**Calculated surface energy, ionisation energy, minimum direct gap and electron affinity for films that contain lithium**

Below are the surface energy, ionisation energy, minimum direct gap and electron affinity for 7 films that contain lithium. All values come from PBE calculations that I ran in ABINIT 10.8.3.

| crystal | crystal structure | film | surface energy (J/m²) | ionisation energy (eV) | minimum direct gap (eV) | electron affinity (eV) |
|---|---|---|---|---|---|---|
| Li2NbBiO6(11-20) | R-3 | 10.5 Å | 0.85 | 7.12 | 0.910 | 6.31 |
| LiAgF2(100) | Pmn2_1 | 6.3 Å | 0.27 | 6.32 | 1.940 | 4.52 |
| LiAlO2(001) | P4_12_12 | 9.4 Å | 1.58 | 6.29 | 3.799 | 2.49 |
| LiPN2(110) | I-42d | 9.7 Å | 1.84 | 6.09 | 3.097 | 3.16 |
| Li2ZrO3(010) | C2/c | 9.1 Å | 2.19 | 5.46 | 3.135 | 2.42 |
| Li2PdH4(101) | I4/mmm | 14.7 Å | 0.19 | 5.43 | 1.785 | 3.81 |
| Li4SeS(11-20) | R-3m | 6.2 Å | 0.46 | 5.25 | 2.944 | 2.31 |

Sorting the table by surface energy puts most crystals in a similar order by minimum direct gap, so a higher surface energy usually means a larger minimum direct gap. Not every crystal fits. Compared with LiAgF2(100), Li2NbBiO6(11-20) has a higher surface energy (0.85 J/m² versus 0.27 J/m²) but a smaller minimum direct gap (0.910 eV versus 1.940 eV).